**Computed bulk modulus, shear modulus and elastic constant C11 for crystals of four elements**

This report covers 9 crystals of four elements. Their bulk modulus, shear modulus and elastic constant C11 were obtained from MACE-MPA-0 calculations carried out in MACE 0.3.16 and are given in the following table.

| crystal | structure | bulk modulus (GPa) | shear modulus (GPa) | C11 (GPa) |
|---|---|---|---|---|
| Zr2Ti2MoC5 | R3m | 256.31 | 164.3 | 454.8 |
| Ca2TiSiO6 | P4/mmm | 194.44 | 126.3 | 386.0 |
| Zr2TaAlW4 | P4/mmm | 184.67 | 41.7 | 255.7 |
| Ba2TaOsO6 | P4/mmm | 167.71 | 67.1 | 248.6 |
| MgTi4MnO8 | F-43m | 157.33 | 33.0 | 193.6 |
| MgTiB2O6 | R-3 | 148.44 | 85.6 | 335.3 |
| La2YGaO6 | R-3 | 122.61 | 42.9 | 224.0 |
| Zr2InBiTe2 | P-4m2 | 83.78 | 38.1 | 111.4 |
| LiGdSO | P4/nmm | 72.97 | 30.5 | 174.9 |

The table shows a tendency for elastic constant C11 and shear modulus to increase together, though not without exceptions. One departure from the trend concerns Zr2TaAlW4 and Ba2TaOsO6. With an elastic constant C11 of 255.7 GPa, Zr2TaAlW4 lies above Ba2TaOsO6 at 248.6 GPa, but its shear modulus, 41.7 GPa, is lower than that of Ba2TaOsO6, 67.1 GPa. The elastic constant C11 ranges from 111.4 GPa for Zr2InBiTe2 to 454.8 GPa for Zr2Ti2MoC5.